Below are effective electron mass and volume per atom of 10 crystals that contain titanium, calculated with PBE using GPAW. Unlike the other columns, the mean atomic mass needs no calculation beyond the formula.

```
crystal     structure  electron mass (mₑ)  mean atomic mass (u)  volume per atom (Å³)
TiGeSn2Se8        P-4                 0.8                  82.5                31.899
Ba2TiPbO6      P4/mmm                 0.3                  62.6                14.595
Ba2TiSnO6        Pmm2                 0.4                  53.7                13.975
HfTiGe2O6        Pmm2                 0.5                  46.8                13.570
BaSrTiSnO6       Pmm2                 0.6                  48.8                13.559
TiGe2SnO6        Amm2                 0.7                  40.8                13.264
Sr3HfTi2O9     P4/mmm                 0.7                  45.4                13.014
CaTiO3           Amm2                 0.8                  27.2                12.003
ZrHfTiSiO8      I-4m2                 1.8                  39.5                11.832
Ti2Si3C5         P3m1                 0.7                  24.0                11.601
```

The volume per atom is largest for TiGeSn2Se8 and smallest for Ti2Si3C5, at 31.899 Å³ and 11.601 Å³ respectively. Crystals with a larger volume per atom mostly have a higher mean atomic mass as well. HfTiGe2O6 and BaSrTiSnO6 go against this: HfTiGe2O6 has the larger volume per atom of the two (13.570 Å³ against 13.559 Å³), yet its mean atomic mass is lower, 46.8 u against 48.8 u. For the 3 entries that contain germanium, the mean volume per atom comes to 19.578 Å³, while the rest come to 12.940 Å³.

Such calculations leave open whether all of these crystals can be made, since some exist only on paper.